Maximum atomic spin moment and maximum gap near the Fermi level for boron-doped crystals

Below you will find 9 boron-doped crystals. Their maximum atomic spin moment and maximum gap near the Fermi level were computed with PBE in CP2K. All structures used here were first relaxed with PBEsol.

```
crystal,crystal structure,defect,max. spin moment of an atom (μB),max. gap near the Fermi level (eV)
Si5GeN8,I-4,"B-doped, cell of 28 atoms",0.134,3.6
Ge2SiN4,I-42d,"B-doped, cell of 28 atoms",0.131,2.6
HfSiO4,P2_1,"B-doped, cell of 24 atoms",0.445,4.1
Hf2Si3C5,P3m1,"B-doped, cell of 30 atoms",0.310,0.8
Si2GeN4,Cc,"B-doped, cell of 28 atoms",0.140,3.4
HfSi2SnO8,I-4m2,"B-doped, cell of 36 atoms",0.247,2.4
SiCO4,P1,"B-doped, cell of 24 atoms",0.270,6.6
Na2PdC2,P-3m1,"B-doped, −2% biaxial strain in the (0001) plane, cell of 30 atoms",0.298,0.4
ZrHfSi2O8,I-4m2,"B-doped, cell of 36 atoms",0.238,4.4
```

We do not see any clear link between maximum atomic spin moment and maximum gap near the Fermi level for these crystals.